# Films that contain titanium: mean nearest-neighbour distance and minimum direct gap

The table lists the mean nearest-neighbour distance and minimum direct gap of 15 films that contain titanium. All values were calculated with PBE in the unnamed plane-wave code.

| crystal | crystal structure | film | mean nearest-neighbour distance (Å) | minimum direct gap (eV) |
|---|---|---|---|---|
| Sr2ZrTiO6(100) | I4/m | 8.5 Å | 2.059 | 2.89 |
| Mg2TiSnO6(0001) | – | 9 Å, Sn at the surface | 1.909 | 2.06 |
| TiS2(100) | Pca2_1 | 12.2 Å | 2.337 | 0.76 |
| Sr3Ca3Ti6Se4O14(100) | – | 8 Å, Se at the surface | 2.096 | 0.94 |
| TiO2(110) | C2/m | 10.7 Å | 1.831 | 2.83 |
| TiNbO4(100) | P-42_1m | 9.5 Å | 1.904 | 0.26 |
| Mg2TiSiO6(0001) | – | 9 Å, Si at the surface | 1.801 | 3.44 |
| Mg2TiGeO6(0001) | – | 9 Å, Ge at the surface | 1.843 | 3.48 |
| Sr2TiSnO6(100) | I4/m | 11.3 Å | 2.058 | 2.73 |
| SrZrTiPbO6(100) | I-4 | 8.6 Å | 2.061 | 2.54 |
| CaTiTeO2(11-20) | P3m1 | 5.5 Å | 2.118 | 0.89 |
| TiZnO3(010) | Pna2_1 | 5.1 Å | 1.860 | 2.96 |
| Sr3Ca3Ti6S4O14(100) | – | 8 Å, S at the surface | 2.080 | 1.42 |
| TiGe(0001) | P6_3/mmc | 7.6 Å | 2.518 | 0.44 |
| MgTiO3(11-20) | R-3 | 7.6 Å | 1.888 | 2.84 |

Crystals with a larger minimum direct gap mostly have a smaller mean nearest-neighbour distance. Sr3Ca3Ti6S4O14(100) and TiNbO4(100) break the pattern. The minimum direct gap is 1.42 eV for Sr3Ca3Ti6S4O14(100) and 0.26 eV for TiNbO4(100). The mean nearest-neighbour distance is 2.080 Å for Sr3Ca3Ti6S4O14(100) and 1.904 Å for TiNbO4(100), so that of Sr3Ca3Ti6S4O14(100) is larger. We can split the table in two. The 4 crystals that contain magnesium average 2.96 eV in minimum direct gap. The others average 1.70 eV. Of all crystals here, Mg2TiGeO6(0001) has the largest minimum direct gap, with 3.48 eV. At the other end is TiNbO4(100), with 0.26 eV.